# Point defects in crystals that contain zirconium: calculated maximum atomic spin moment and gap between filled and empty levels

We calculated the maximum atomic spin moment and gap between filled and empty levels of 9 point defects in crystals that contain zirconium with r2SCAN+rVV10 as implemented in the unnamed code, and the table that follows reports the values obtained. The crystal structures were taken from an earlier relaxation with r2SCAN.

```
crystal      crystal structure                                      defect  max. spin moment of an atom (μB)  gap between filled and empty levels (eV)
ZrTiO4                    C2/m                  Nb-doped, cell of 36 atoms                             0.241                                      0.03
ScZrTaO6                P4_2nm                Ta vacancy, cell of 35 atoms                             1.111                                      0.78
ZrTiPb2O6                 P4mm                  Al-doped, cell of 30 atoms                             0.268                                      0.00
Ba3Zr2O7                I4/mmm   O vacancy (site 2 of 3), cell of 23 atoms                             0.000                                      0.00
Ba4Zr3SnO12             P4/mmm  Zr vacancy (site 1 of 2), cell of 39 atoms                             0.510                                      0.00
ZrHf3O8                  I-42m  Hf vacancy (site 1 of 2), cell of 23 atoms                             0.743                                      0.72
ZrO2                    Pca2_1                   N-doped, cell of 24 atoms                             0.647                                      1.64
ZrHfO4                   I-4m2                                       20% Y                             0.144                                      0.00
ZrTi3O8                     Pm           Ti interstitial, cell of 25 atoms                             0.679                                      0.26
```

The maximum atomic spin moment and the gap between filled and empty levels broadly rise together: crystals whose maximum atomic spin moment is larger usually also have a larger gap between filled and empty levels. One pair that departs from this trend is the Zr vacancy in Ba4Zr3SnO12 and Nb-doped ZrTiO4. Although the maximum atomic spin moment of the Zr vacancy in Ba4Zr3SnO12 is larger (0.510 μB compared with 0.241 μB), its gap between filled and empty levels of 0.00 eV is smaller than the 0.03 eV found for Nb-doped ZrTiO4.